Computed ionisation energy, minimum direct gap and electron affinity of selected films that contain silicon

This table holds calculated ionisation energy, minimum direct gap and electron affinity for 13 films that contain silicon. The calculations used PBE as implemented in CP2K. Structures: relaxed with r2SCAN before these calculations.

| crystal | crystal structure | film | ionisation energy (eV) | minimum direct gap (eV) | electron affinity (eV) |
|---|---|---|---|---|---|
| SiGe(10-10) | P6_3mc | 13.6 Å, H-capped | 4.3 | 0.7 | 3.674 |
| SiSn(10-10) | wurtzite | 11.0 Å, H-capped | 4.5 | 0.9 | 3.601 |
| Si3Ge(110) | Cmcm | 19.0 Å, H-capped | 4.6 | 1.0 | 3.740 |
| Si2Ge3Sn(100) | I-4m2 | 4.1 Å, H-capped | 4.7 | 1.5 | 3.228 |
| Si5Ge(100) | Imm2 | 7.8 Å, H-capped | 4.7 | 1.3 | 3.366 |
| MgSiN2(11-20) | R-3m | 5.7 Å | 4.8 | 2.3 | 2.561 |
| Si2GeSn(11-20) | P3m1 | 6.2 Å, H-capped | 4.9 | 2.5 | 2.827 |
| Si3Ge2Sn(11-20) | P3m1 | 4.0 Å, H-capped | 5.0 | 2.1 | 2.944 |
| Al2Si2O7(001) | C2/c | 13.2 Å | 6.5 | 4.7 | 1.835 |
| NbSi2BiO8(100) | I-4m2 | 10.2 Å | 6.6 | 1.7 | 4.874 |
| Li2SiO3(110) | Cmc2_1 | 9.2 Å | 6.9 | 4.7 | 2.463 |
| Rb2SiF6(110) | Fm-3m | 6.1 Å | 8.0 | 6.6 | 1.438 |
| SiO2(110) | I-42d | 7.1 Å | 8.0 | 4.1 | 3.983 |

NbSi2BiO8(100) has the largest electron affinity in the table (4.874 eV), and Rb2SiF6(110) has the smallest electron affinity (1.438 eV). Where the electron affinity is larger, the minimum direct gap is usually smaller.

SiO2(110) has a larger electron affinity than Si2Ge3Sn(100) (3.983 eV against 3.228 eV). Its minimum direct gap is nevertheless larger: 4.1 eV against 1.5 eV. The same holds for NbSi2BiO8(100) against SiSn(10-10): electron affinity 4.874 eV against 3.601 eV, hence larger for NbSi2BiO8(100), while the minimum direct gap of NbSi2BiO8(100) (1.7 eV) is larger than the 0.9 eV of SiSn(10-10).